Results for point defects in crystals that contain zinc: gap between filled and empty levels, maximum shift of a host atom and outward shift of the neighbours

Runs in the unnamed code with r2SCAN+D4 gave the gap between filled and empty levels, maximum shift of a host atom and outward shift of the neighbours of the 7 point defects in crystals that contain zinc listed in the table.

| crystal | crystal structure | defect | gap between filled and empty levels (eV) | max. shift of a host atom (Å) | mean outward shift of neighbours (Å) |
|---|---|---|---|---|---|
| Ca3Zn2Cu2P4 | P-3m1 | Zn-on-Ca antisite (next to 6 Cu and 6 P), cell of 33 atoms | 0.000 | 0.15 | -0.05 |
| KZn2BBr2O3 | R32 | B vacancy, cell of 35 atoms | 0.284 | 0.11 | 0.02 |
| Zn2CdTe3 | P3m1 | Cd-on-Zn antisite (site 1 of 2), cell of 24 atoms | 1.420 | 0.19 | 0.13 |
| Mg2Zn5O7 | R3m | Zn-on-Mg antisite (site 1 of 2), cell of 42 atoms | 1.458 | 0.03 | 0.01 |
| MgZnCdTe3 | P3m1 | Zn-on-Cd antisite, cell of 24 atoms | 1.631 | 0.15 | -0.14 |
| Mg3Zn2O5 | R-3m | Mg-on-Zn antisite, cell of 40 atoms | 3.366 | 0.02 | -0.02 |
| Mg3ZnO4 | Cmmm | Zn-on-Mg antisite (site 2 of 2), cell of 32 atoms | 4.017 | 0.02 | 0.02 |

The gap between filled and empty levels was largest for the Zn-on-Mg antisite in Mg3ZnO4 (4.017 eV) and smallest for the Zn-on-Ca antisite in Ca3Zn2Cu2P4 (0.000 eV). Crystals with a larger gap between filled and empty levels mostly had a smaller maximum shift of a host atom. One case ran the other way: the Cd-on-Zn antisite in Zn2CdTe3, with the larger gap between filled and empty levels (1.420 eV against 0.000 eV for the Zn-on-Ca antisite in Ca3Zn2Cu2P4), had a maximum shift of a host atom of 0.19 Å, larger than the 0.15 Å of the Zn-on-Ca antisite in Ca3Zn2Cu2P4. The mean gap between filled and empty levels was 2.618 eV among the 4 crystals that contain magnesium and 0.568 eV among the rest.